Distance to the site's neighbours and change in volume per atom computed for point defects in crystals that contain zinc

We calculated the distance to the site's neighbours and change in volume per atom of 12 point defects in crystals that contain zinc with PBEsol, using GPAW. The results are listed below.

| crystal | crystal structure | defect | mean distance to neighbours (Å) | change in volume (%) |
|---|---|---|---|---|
| SrHfZn4Sb4 | P2/m | 25% In | 3.01 | 4.7 |
| ZnCdO2 | P3m1 | Y-doped, cell of 36 atoms | 2.15 | 2.5 |
| LiZn3 | P6_3/mmc | 8.33% Ag | 2.70 | 1.7 |
| Zn2BeCd3S6 | P3m1 | Bi-doped, cell of 36 atoms | 2.71 | 1.5 |
| MgZnO2 | P3m1 | 16.7% Al | 1.88 | 1.0 |
| Zn2PBr | P3m1 | As-doped, cell of 36 atoms | 2.37 | 0.8 |
| Cu2ZnSnS4 | I-4 | Al-doped, −1.6% biaxial strain in the (001) plane, cell of 32 atoms | 2.28 | 0.7 |
| ZnGeSeC | I2_12_12_1 | 25% Li | 2.17 | 0.2 |
| Ti2Zn3Ge3 | C2/m | 16.7% Ga | 2.78 | 0.1 |
| ZnCd3Se4 | P-43m | As-doped, cell of 32 atoms | 2.52 | -0.2 |
| Zn2CdSeS2 | P3m1 | Al-doped, cell of 24 atoms | 2.37 | -0.4 |
| ZnSe2 | Pa-3 | S-doped, cell of 24 atoms | 2.48 | -1.0 |

Sorting the rows by distance to the site's neighbours leaves the change in volume per atom without any recognisable pattern. The distance to the site's neighbours ranges from 1.88 Å for MgZnO2 with 16.7% Al to 3.01 Å for SrHfZn4Sb4 with 25% In.